Computed lattice parameter c, volume per atom and density of states near the Fermi level of crystals with the rutile structure

Below are the lattice parameter c, volume per atom and density of states near the Fermi level of 11 crystals with the rutile structure. None of these numbers are measured. They come from PBEsol calculations done in GPAW.

```
crystal  c (Å)  volume per atom (Å³)  DOS within 0.2 eV of the Fermi level (states/eV per atom)
MnO2     2.846                  9.14                                                       0.23
TaO2     2.861                 11.70                                                       0.40
NbO2     2.884                 11.59                                                       0.50
TiH2     3.155                  7.70                                                       0.30
PdO2     3.165                 10.73                                                       0.77
WS2      3.168                 18.00                                                       0.52
OsO2     3.174                 10.44                                                       0.46
Hf2N     3.232                 15.16                                                       0.42
VSe2     3.295                 19.65                                                       0.86
SbO2     3.343                 13.50                                                       0.31
FePb2    3.384                 23.57                                                       0.98
```

Looking at the density of states near the Fermi level, the range runs from 0.23 states/eV per atom for MnO2 up to 0.98 states/eV per atom for FePb2. If you compare volumes per atom and densities of states near the Fermi level, the crystals with the larger volumes per atom mostly also have the higher densities of states near the Fermi level. The trend does not hold everywhere. Hf2N has a larger volume per atom than PdO2 (15.16 Å³ vs. 10.73 Å³), and still its density of states near the Fermi level (0.42 states/eV per atom) is lower than that of PdO2 (0.77 states/eV per atom). SbO2 and OsO2 are another exception: SbO2 has the larger volume per atom of the two (13.50 Å³ against 10.44 Å³), yet its density of states near the Fermi level is lower, at 0.31 states/eV per atom compared with 0.46 states/eV per atom for OsO2.